The effective hole mass, density and volume per atom of 16 crystals of four elements were computed at the PBE level with VASP. The table below collects the results. Whether each of these crystals can actually be made was not shown by the calculations. Some of them exist only on paper.

```json
[
  {"crystal": "SiGeSn2O8", "structure": "R3m", "hole mass (mₑ)": 2.908, "density (g/cm³)": 2.69, "volume per atom (Å³)": 23.946},
  {"crystal": "Al3InAs2P2", "structure": "P1", "hole mass (mₑ)": 0.265, "density (g/cm³)": 3.61, "volume per atom (Å³)": 23.441},
  {"crystal": "AlGaAsP", "structure": "Pmm2", "hole mass (mₑ)": 0.210, "density (g/cm³)": 3.79, "volume per atom (Å³)": 22.189},
  {"crystal": "KZn4PO3", "structure": "P-6m2", "hole mass (mₑ)": 0.269, "density (g/cm³)": 4.30, "volume per atom (Å³)": 16.273},
  {"crystal": "Ga2In3AsP4", "structure": "R3m", "hole mass (mₑ)": 0.085, "density (g/cm³)": 4.57, "volume per atom (Å³)": 24.805},
  {"crystal": "BaTiAl2O6", "structure": "Imm2", "hole mass (mₑ)": 1.210, "density (g/cm³)": 5.01, "volume per atom (Å³)": 11.102},
  {"crystal": "Cd5Te2SeS2", "structure": "I-4m2", "hole mass (mₑ)": 0.162, "density (g/cm³)": 5.21, "volume per atom (Å³)": 30.638},
  {"crystal": "Mg3Sn2PbSe6", "structure": "C2/m", "hole mass (mₑ)": 0.231, "density (g/cm³)": 5.51, "volume per atom (Å³)": 24.892},
  {"crystal": "HfTi2SiO8", "structure": "C2/m", "hole mass (mₑ)": 2.500, "density (g/cm³)": 5.71, "volume per atom (Å³)": 10.435},
  {"crystal": "TiAl2PbO6", "structure": "R32", "hole mass (mₑ)": 1.791, "density (g/cm³)": 6.32, "volume per atom (Å³)": 10.646},
  {"crystal": "KScHf2O6", "structure": "Amm2", "hole mass (mₑ)": 1.819, "density (g/cm³)": 6.37, "volume per atom (Å³)": 13.999},
  {"crystal": "Tl2CdSnTe4", "structure": "I-42m", "hole mass (mₑ)": 0.444, "density (g/cm³)": 6.92, "volume per atom (Å³)": 34.517},
  {"crystal": "MgSn2PbO6", "structure": "R3", "hole mass (mₑ)": 1.951, "density (g/cm³)": 7.00, "volume per atom (Å³)": 13.408},
  {"crystal": "SrCaHf2O6", "structure": "I-42m", "hole mass (mₑ)": 1.082, "density (g/cm³)": 7.14, "volume per atom (Å³)": 13.503},
  {"crystal": "ZrTiPb2O6", "structure": "I4mm", "hole mass (mₑ)": 0.554, "density (g/cm³)": 7.67, "volume per atom (Å³)": 14.053},
  {"crystal": "LiPbOF", "structure": "P4/nmm", "hole mass (mₑ)": 1.206, "density (g/cm³)": 7.72, "volume per atom (Å³)": 13.398}
]
```

The largest effective hole mass was found for SiGeSn2O8, at 2.908 mₑ. The smallest effective hole mass belonged to Ga2In3AsP4, at 0.085 mₑ. Effective hole mass and volume per atom tended to move in opposite directions: where the effective hole mass was larger, the volume per atom was mostly smaller. One exception was SiGeSn2O8: its effective hole mass was larger than that of SrCaHf2O6 (2.908 mₑ against 1.082 mₑ), yet its volume per atom was larger (23.946 Å³ against 13.503 Å³). Averaged over the 10 crystals that contain oxygen, the effective hole mass was 1.529 mₑ. For the remaining crystals the mean was 0.233 mₑ.